Below are Poisson's ratio, heat capacity at 300 K and lattice parameter a of 9 crystals of space group Pm-3m that contain bromine. All values were calculated with PET-OMAD-S in UPET 0.3.1.

```
crystal   Poisson's ratio  isobaric heat capacity at 300 K (J/(K·mol of atoms))  a (Å)
Na4I3Br            0.2634                                                 26.74  6.306
Rb3KBr4            0.2849                                                 26.36  6.781
CsRb3Br4           0.2938                                                 26.25  6.948
Cs3RbBr4           0.2964                                                 26.17  7.117
Rb4BrCl3           0.2778                                                 26.09  6.628
RbK3Br4            0.2809                                                 26.08  6.636
K4BrCl3            0.2728                                                 25.90  6.329
Na4BrCl3           0.2504                                                 25.57  5.700
Li4BrCl3           0.2388                                                 24.63  5.165
```

Poisson's ratio is highest for Cs3RbBr4 (0.2964) and lowest for Li4BrCl3 (0.2388). Every crystal holds the same rank in Poisson's ratio as in lattice parameter a.

For the 5 crystals that contain rubidium, mean Poisson's ratio is 0.2868. For all others it is 0.2564. Series with one element going down its group: Li4BrCl3 0.2388, Na4BrCl3 0.2504, K4BrCl3 0.2728, Rb4BrCl3 0.2778. Poisson's ratio rises at each step.